Below are the formation energies of 16 crystals that contain nitrogen. They were calculated with VASP 6.6.1, using RPA@r2SCAN. The geometries had been relaxed with a different method, HSE06, prior to these calculations. Unlike the other columns, the mean atomic mass was obtained from the formula alone.

```json
[
  {"crystal": "CN", "structure": "Pnnm", "formation energy (eV/atom)": 0.449, "mean atomic mass (u)": 13.01},
  {"crystal": "SiC3N4", "structure": "Pm", "formation energy (eV/atom)": 0.347, "mean atomic mass (u)": 15.02},
  {"crystal": "SiCN2", "structure": "Pmn2_1", "formation energy (eV/atom)": 0.021, "mean atomic mass (u)": 17.03},
  {"crystal": "GaB3N4", "structure": "P-43m", "formation energy (eV/atom)": -0.785, "mean atomic mass (u)": 19.77},
  {"crystal": "ScBN2", "structure": "R3m", "formation energy (eV/atom)": -0.660, "mean atomic mass (u)": 20.95},
  {"crystal": "SiN", "structure": "Pnnm", "formation energy (eV/atom)": -0.911, "mean atomic mass (u)": 21.05},
  {"crystal": "GaAl3N4", "structure": "Amm2", "formation energy (eV/atom)": -1.322, "mean atomic mass (u)": 25.84},
  {"crystal": "GaBN2", "structure": "R3m", "formation energy (eV/atom)": -0.538, "mean atomic mass (u)": 27.14},
  {"crystal": "Li4IN", "structure": "R-3m", "formation energy (eV/atom)": -0.785, "mean atomic mass (u)": 28.11},
  {"crystal": "ScN", "structure": "P4_2/mnm", "formation energy (eV/atom)": -1.756, "mean atomic mass (u)": 29.48},
  {"crystal": "Ga3BN4", "structure": "P-43m", "formation energy (eV/atom)": -0.586, "mean atomic mass (u)": 34.50},
  {"crystal": "CaNbNO2", "structure": "P4mm", "formation energy (eV/atom)": -2.371, "mean atomic mass (u)": 35.80},
  {"crystal": "Ga3AlN4", "structure": "Amm2", "formation energy (eV/atom)": -0.821, "mean atomic mass (u)": 36.52},
  {"crystal": "GaN", "structure": "P4_2/mnm", "formation energy (eV/atom)": -0.575, "mean atomic mass (u)": 41.87},
  {"crystal": "SrTaNO2", "structure": "P4mm", "formation energy (eV/atom)": -2.573, "mean atomic mass (u)": 62.91},
  {"crystal": "BaTaNO2", "structure": "P4mm", "formation energy (eV/atom)": -2.565, "mean atomic mass (u)": 72.86}
]
```

Crystals with a higher formation energy mostly had a lower mean atomic mass. Against this tendency, the mean atomic mass of GaN (41.87 u) was higher than that of GaAl3N4 (25.84 u), even though its formation energy was higher (-0.575 eV/atom against -1.322 eV/atom).